**Minimum direct gaps of crystals that contain phosphorus from calculation**

Using the unnamed code, we computed the minimum direct gaps of 11 crystals that contain phosphorus at the HSE06 level. The results are listed in the table. All calculations were performed on structures that had previously been relaxed with LDA. The mean atomic mass is determined by the composition and is therefore not an outcome of the calculations.

| crystal | structure | minimum direct gap (eV) | mean atomic mass (u) |
|---|---|---|---|
| Al2GaP3 | P3m1 | 3.2 | 36.1 |
| Al2InBP4 | R3m | 1.1 | 37.9 |
| Al2InP3 | P3m1 | 3.0 | 43.6 |
| CeRu4P12 | Im-3 | 1.5 | 53.9 |
| AlGa4In3P8 | R3m | 2.0 | 56.1 |
| AlGa3SbP3 | Pmm2 | 1.5 | 56.4 |
| Ga2AsP | P3m1 | 2.0 | 61.3 |
| Ga2In3As2P3 | Imm2 | 1.4 | 72.7 |
| GaIn3SbP3 | R3m | 0.9 | 78.6 |
| In2AsP | P3m1 | 1.0 | 83.9 |
| In4SbP3 | P-43m | 0.8 | 84.2 |

For the majority of entries, a crystal whose mean atomic mass is higher than that of another has a smaller minimum direct gap. This trend is not without exceptions. Ga2AsP has a higher mean atomic mass than Al2InBP4 (61.3 u against 37.9 u), yet its minimum direct gap is larger (2.0 eV against 1.1 eV). Calculations of this kind do not show whether all of these crystals can be made, and some of them exist only on paper.